## Calculated electron affinity, ionisation energy and minimum direct gap for films with (010) faces that contain oxygen

I ran LDA calculations in VASP for 11 films with (010) faces that contain oxygen, and the table collects the resulting electron affinity, ionisation energy and minimum direct gap. The atomic positions and cell shapes were taken from a prior r2SCAN relaxation.

| crystal | crystal structure | film | electron affinity (eV) | ionisation energy (eV) | minimum direct gap (eV) |
|---|---|---|---|---|---|
| Na3In2CoO6(010) | C2/m | 4.7 Å | 3.6 | 3.841 | 0.4 |
| Na2HfZnO4(010) | C2/m | 7.8 Å | 2.9 | 4.454 | 1.7 |
| LaCO(010) | C2/m | 7.9 Å | 2.1 | 4.824 | 2.9 |
| PbSO3(010) | P2_1/m | 10.6 Å | 3.4 | 6.430 | 3.0 |
| Y2Si2O7(010) | P2_1/c | 10.8 Å | 2.7 | 6.708 | 4.0 |
| Au2O3(010) | Fdd2 | 12.8 Å | 6.6 | 6.869 | 0.3 |
| V2O5(010) | Pmmn | 11.7 Å | 5.9 | 6.914 | 1.5 |
| Al2SiGeO7(010) | Cm | 7.8 Å | 4.8 | 7.637 | 2.9 |
| MgV2O6(010) | C2/m | 6.9 Å | 5.3 | 7.905 | 2.6 |
| HfSnO4(010) | Pnc2 | 9.8 Å | 5.6 | 7.918 | 2.3 |
| TiO2(010) | Pbca | 13.8 Å | 5.9 | 8.046 | 2.2 |

In most cases, a crystal whose ionisation energy is higher also has an electron affinity that is larger. Y2Si2O7(010) goes against this. Its ionisation energy is higher than that of Na3In2CoO6(010) (6.708 eV against 3.841 eV), yet its electron affinity is smaller (2.7 eV against 3.6 eV). Au2O3(010) and MgV2O6(010) break the pattern as well. Although MgV2O6(010) has the higher ionisation energy (7.905 eV, compared with 6.869 eV for Au2O3(010)), its electron affinity of 5.3 eV is smaller than the 6.6 eV of Au2O3(010). Looking at the electron affinity, the range runs from 2.1 eV for LaCO(010) up to 6.6 eV for Au2O3(010).